**A table of films with (100) faces with their electron affinity, band gap and ionisation energy**

We list below the electron affinity, band gap and ionisation energy of 19 films with (100) faces. None of these numbers is measured: all come from SCAN calculations run in VASP 6.6.1. We did not relax the structures with the same method: that step had already been done with PBE.

| crystal | crystal structure | film | electron affinity (eV) | band gap (eV) | ionisation energy (eV) |
|---|---|---|---|---|---|
| SiO2(100) | rutile | 16.9 Å | 3.75 | 5.27 | 9.017 |
| Al2O3(100) | C2/m | 17.4 Å | 2.26 | 4.95 | 7.207 |
| ZrHfO4(100) | I-4m2 | 8.1 Å | 2.66 | 4.40 | 7.061 |
| ZrO2(100) | P4_2/mnm | 9.8 Å | 3.56 | 4.38 | 7.943 |
| HfO2(100) | P4_2/mnm | 12.1 Å | 3.79 | 4.32 | 8.113 |
| SrHfO3(100) | I4/mcm | 5.8 Å | 1.51 | 4.05 | 5.556 |
| YTaO4(100) | I-4m2 | 8.0 Å | 2.92 | 3.96 | 6.877 |
| CaMgH4(100) | P2_1/m | 11.5 Å | 3.08 | 3.05 | 6.128 |
| AlGa3O6(100) | – | 12 Å, Al at the surface | 4.21 | 2.89 | 7.099 |
| Ga3InO6(100) | – | 12 Å, In at the surface | 4.60 | 2.46 | 7.059 |
| AlB2N3(100) | I-4m2 | 8.2 Å | 3.80 | 1.87 | 5.672 |
| Si5Ge(100) | Imm2 | 5.8 Å, H-capped | 3.31 | 1.73 | 5.043 |
| VAlO4(100) | I-4m2 | 7.4 Å | 6.81 | 1.54 | 8.351 |
| SiGe2(100) | I-4m2 | 8.0 Å, H-capped | 3.29 | 1.44 | 4.736 |
| Si2Sn(100) | C2/m | 6.2 Å, H-capped | 3.69 | 1.34 | 5.023 |
| In2SeS(100) | Pmn2_1 | 4.1 Å | 4.50 | 1.33 | 5.825 |
| SnPbSe2(100) | P4/nmm | 8.7 Å | 3.63 | 1.00 | 4.632 |
| Si5Ge2C(100) | I-4 | 10.5 Å | 4.50 | 0.53 | 5.027 |
| Li2AgSb(100) | Cmcm | 12.1 Å | 2.90 | 0.50 | 3.397 |

The band gap ranges from 0.50 eV for Li2AgSb(100) up to 5.27 eV for SiO2(100). On the whole, the band gap is larger where the ionisation energy is higher, although this is a tendency and not a strict rule.

VAlO4(100) and SrHfO3(100) go against this. Although VAlO4(100) has the higher ionisation energy of the two (8.351 eV and 5.556 eV), its band gap of 1.54 eV is smaller than the 4.05 eV of SrHfO3(100). Of the crystals in the table, 10 contain oxygen. Their mean band gap is 3.82 eV, while that of the others is 1.42 eV. The ionisation energy hardly differs between ZrHfO4(100) (7.061 eV) and Ga3InO6(100) (7.059 eV). Their band gaps, however, are quite different, 4.40 eV against 2.46 eV.